The values below are calculated, not measured. They give the electron affinity and minimum direct gap of 7 films that contain gallium, from PBE0@PBE runs in GPAW. The crystal structures were relaxed beforehand with PBE.

```
crystal,crystal structure,film,electron affinity (eV),minimum direct gap (eV)
GaAlP2(11-20),P3m1,7.8 Å,3.3,3.317
Ga3AlAs4(11-20),P3m1,10.1 Å,3.4,2.522
GaInAsP(11-20),P3m1,6.2 Å,3.8,2.637
Al2GaAsP2(11-20),P3m1,5.9 Å,4.5,1.843
GaP(10-10),wurtzite,10.1 Å,3.2,2.921
AlGa5N6(10-10),P31m,9.6 Å,3.3,3.868
GaAlN2(11-20),P3m1,9.5 Å,2.9,4.204
```

Crystals with a larger electron affinity mostly have a smaller minimum direct gap. There are exceptions. Among the departures from this tendency is AlGa5N6(10-10). Its electron affinity of 3.3 eV exceeds the 3.2 eV of GaP(10-10), whereas its minimum direct gap (3.868 eV) is larger than the 2.921 eV found for GaP(10-10).

The minimum direct gap averages 2.334 eV over the 3 crystals that contain arsenic. Over the other crystals it averages 3.577 eV. The minimum direct gap ranges from 1.843 eV for Al2GaAsP2(11-20) to 4.204 eV for GaAlN2(11-20).